## Crystals that contain silver: mean nearest-neighbour distance, minimum direct gap and density

For 10 crystals that contain silver, the mean nearest-neighbour distance, minimum direct gap and density were calculated with LDA using SIESTA 5.4.2, and the results are collected in the table below. The mean atomic mass listed here requires no calculation beyond averaging the atomic masses in the formula.

```
crystal      structure  mean nearest-neighbour distance (Å)  minimum direct gap (eV)  density (g/cm³)  mean atomic mass (u)
ScAgSeS             Cc                                 2.45                    1.908              4.6                    66
AlAgSeS             Cc                                 2.34                    1.611              4.7                    61
InAgPBr     I2_12_12_1                                 2.51                    0.532              5.2                    83
NaAgSe          P4/nmm                                 2.76                    0.242              5.3                    70
AgBr          wurtzite                                 2.63                    1.025              5.6                    94
Zn2AlAgTe4       I-42m                                 2.63                    1.148              5.6                    97
InAgS2             R3m                                 2.48                    0.647              5.7                    72
Al2CuAgO4        P-6m2                                 1.90                    2.218              5.9                    36
TiAg4Se2S2     P-42_1m                                 2.42                    1.222              6.1                    78
CuAgBi2O4        P-6m2                                 2.03                    1.270              7.7                    82
```

As a rule, though not without exceptions, the crystals with a larger minimum direct gap are those with a smaller mean nearest-neighbour distance. An exception is ScAgSeS compared with CuAgBi2O4: although the minimum direct gap of ScAgSeS is larger (1.908 eV against 1.270 eV), its mean nearest-neighbour distance is larger (2.45 Å against 2.03 Å).

In the same way, although the minimum direct gap of Zn2AlAgTe4 (1.148 eV) is larger than that of InAgS2 (0.647 eV), the mean nearest-neighbour distance of Zn2AlAgTe4 (2.63 Å) is larger than that of InAgS2 (2.48 Å). The largest minimum direct gap in the table belongs to Al2CuAgO4 (2.218 eV). The smallest minimum direct gap belongs to NaAgSe (0.242 eV). Among the crystals that contain aluminium, 3 in all, the mean minimum direct gap comes to 1.659 eV, whereas the other entries give a mean of 0.978 eV.